**Crystals that contain potassium compared by volume per atom and density**

Below are 11 crystals that contain potassium. For each, the table gives volume per atom and density, calculated with PBEsol in VASP 6.6.1.

| crystal | volume per atom (Å³) | density (g/cm³) |
|---|---|---|
| KF (CsCl type) | 16.0 | 3.0 |
| K2TaCl6 (Fm-3m) | 26.1 | 3.3 |
| CsK3 (Fm-3m) | 80.3 | 1.3 |
| K2AuH3 (P-3m1) | 16.2 | 4.8 |
| K2GaCl6 (P1) | 25.1 | 2.6 |
| KFeF3 (cubic perovskite) | 13.6 | 3.7 |
| K2S (antifluorite) | 32.8 | 1.9 |
| KCaCl3 (cubic perovskite) | 30.0 | 2.1 |
| KI (rock salt) | 43.2 | 3.2 |
| KTaO3 (cubic perovskite) | 12.7 | 7.0 |
| K2Br (antifluorite) | 45.3 | 1.9 |

Volume per atom spans from 12.7 Å³ for KTaO3 to 80.3 Å³ for CsK3. So CsK3 has the largest volume per atom and KTaO3 the smallest volume per atom. There is a tendency here. Crystals with a larger volume per atom mostly show a lower density. One exception is K2TaCl6 compared with KF. The volume per atom of K2TaCl6 is larger (26.1 Å³ against 16.0 Å³). Its density, 3.3 g/cm³, is still higher than the 3.0 g/cm³ of KF. Heavier atoms explain the result. K2TaCl6 has a mean atomic mass of 52.43 u, while KF has 29.05 u. So K2TaCl6 is denser, although each of its atoms takes up more room. Density is mass over volume per atom.